### Volume per atom and formation energy across a set of crystals of four elements

The table below lists the volume per atom and formation energy of 19 crystals of four elements, all calculated with PBEsol in VASP.

```json
[
  {"crystal": "Al2CuPt2Ir (P-4m2)", "volume per atom (Å³)": 16.63, "formation energy (eV/atom)": -0.2499},
  {"crystal": "Sr2GaSbO6 (I4/m)", "volume per atom (Å³)": 12.23, "formation energy (eV/atom)": -2.3503},
  {"crystal": "InAg5PO6 (P312)", "volume per atom (Å³)": 12.51, "formation energy (eV/atom)": -0.8443},
  {"crystal": "ZnCdSnO4 (Pmc2_1)", "volume per atom (Å³)": 11.93, "formation energy (eV/atom)": -1.4512},
  {"crystal": "Sc2RuN2O2 (P-6m2)", "volume per atom (Å³)": 11.55, "formation energy (eV/atom)": -1.6558},
  {"crystal": "NbVIr2O8 (Pmmm)", "volume per atom (Å³)": 10.72, "formation energy (eV/atom)": -1.7165},
  {"crystal": "ZrHf2NbO8 (Cmmm)", "volume per atom (Å³)": 12.29, "formation energy (eV/atom)": -3.3018},
  {"crystal": "HfCoRuSi2 (Cmme)", "volume per atom (Å³)": 14.10, "formation energy (eV/atom)": -0.7732},
  {"crystal": "Al3GaHg2Se4 (Cm)", "volume per atom (Å³)": 26.69, "formation energy (eV/atom)": -0.4606},
  {"crystal": "Ti3Co2PdGe3 (Amm2)", "volume per atom (Å³)": 13.94, "formation energy (eV/atom)": -0.6828},
  {"crystal": "ZrPtGe3S7 (I4mm)", "volume per atom (Å³)": 22.04, "formation energy (eV/atom)": -0.2954},
  {"crystal": "Co3NiRuSi10 (Imm2)", "volume per atom (Å³)": 13.03, "formation energy (eV/atom)": -0.5195},
  {"crystal": "Al5Ga5P2C6 (P3m1)", "volume per atom (Å³)": 13.53, "formation energy (eV/atom)": 0.1713},
  {"crystal": "Rb4AlGa3O8 (P-4m2)", "volume per atom (Å³)": 17.68, "formation energy (eV/atom)": -1.9763},
  {"crystal": "ZnCdW2Se8 (P2)", "volume per atom (Å³)": 21.76, "formation energy (eV/atom)": -0.1798},
  {"crystal": "AlGaIn2Te4 (I422)", "volume per atom (Å³)": 27.87, "formation energy (eV/atom)": -0.1100},
  {"crystal": "Ti2Ta2AlRu5 (Amm2)", "volume per atom (Å³)": 14.51, "formation energy (eV/atom)": -0.6193},
  {"crystal": "ScNbGa2Sb2 (Amm2)", "volume per atom (Å³)": 19.38, "formation energy (eV/atom)": -0.3681},
  {"crystal": "ScPb2SbS6 (Fm-3m)", "volume per atom (Å³)": 23.37, "formation energy (eV/atom)": -0.4193}
]
```

The volume per atom ranges from 10.72 Å³ for NbVIr2O8 to 27.87 Å³ for AlGaIn2Te4. Compare the volume per atom with the formation energy: where one is larger, the other is usually higher too. The tendency does not hold for Al3GaHg2Se4 and Al5Ga5P2C6. The volume per atom of Al3GaHg2Se4 is larger, 26.69 Å³ against 13.53 Å³, but its formation energy, -0.4606 eV/atom, is lower than that of Al5Ga5P2C6, 0.1713 eV/atom. With a volume per atom of 12.51 Å³ and 12.29 Å³, InAg5PO6 and ZrHf2NbO8 are almost alike in this respect. Their formation energy is not: -0.8443 eV/atom against -3.3018 eV/atom.

Calculations of this kind do not tell us whether all of these crystals can be made, and some of them exist only on paper.